### Table of Debye temperature and maximum zone-centre phonon frequency without LO shift for crystals of space group R3m

For 8 crystals of space group R3m, Debye temperature and maximum zone-centre phonon frequency without LO shift were calculated with MACE-MPA-0 in MACE 0.3.16 and are given in the table.

```
crystal    elastic Debye temperature (K)  max. phonon at Γ, no LO shift (cm⁻¹)
HfTa2MoC4                            587                                   672
WSiC2                                471                                   699
HfVSiC                               373                                   483
Na4ZnAsP                             262                                   380
Mg2TeS                               249                                   307
LaLuBiSb                             197                                   131
LaTlSeS                              184                                   195
GaAuSe2                              125                                   218
```

At the top of the range in maximum zone-centre phonon frequency without LO shift stood WSiC2 with 699 cm⁻¹, and at the bottom LaLuBiSb with 131 cm⁻¹. In most pairs of crystals, the one with the higher Debye temperature also had the higher maximum zone-centre phonon frequency without LO shift.

The comparison of LaLuBiSb with GaAuSe2 ran the other way. With 197 K against 125 K, LaLuBiSb had the higher Debye temperature, yet its maximum zone-centre phonon frequency without LO shift of 131 cm⁻¹ was lower than the 218 cm⁻¹ of GaAuSe2. Averaged over the 3 crystals that contain carbon, the maximum zone-centre phonon frequency without LO shift was 618 cm⁻¹. For the rest it was 246 cm⁻¹.